For a first look at films that contain germanium, the table shows the band gap and electron affinity of 6 of them, as calculated with revPBE in GPAW. Keep in mind that the structures were first relaxed with PBE, and only then were the values calculated with another method.

| crystal | crystal structure | film | band gap (eV) | electron affinity (eV) |
|---|---|---|---|---|
| GeSnO4(001) | P2_1/c | 5.1 Å | 1.08 | 5.970 |
| GeO2(100) | rutile | 11.2 Å | 1.86 | 6.301 |
| ZnGeN2(010) | Pna2_1 | 9.7 Å | 1.57 | 4.337 |
| Si2GeSn3(010) | Imm2 | 8.6 Å, H-capped | 0.29 | 3.796 |
| Ge2TeS(010) | Cm | 8.1 Å | 1.05 | 3.725 |
| Si3GeSn2C4(11-20) | P3m1 | 3.4 Å | 0.87 | 3.604 |

Crystals with a larger electron affinity mostly have a larger band gap as well. GeSnO4(001) and ZnGeN2(010) go against this. With 5.970 eV, GeSnO4(001) has the larger electron affinity (for ZnGeN2(010) it is 4.337 eV), but the band gap of GeSnO4(001), 1.08 eV, is smaller than that of ZnGeN2(010), 1.57 eV.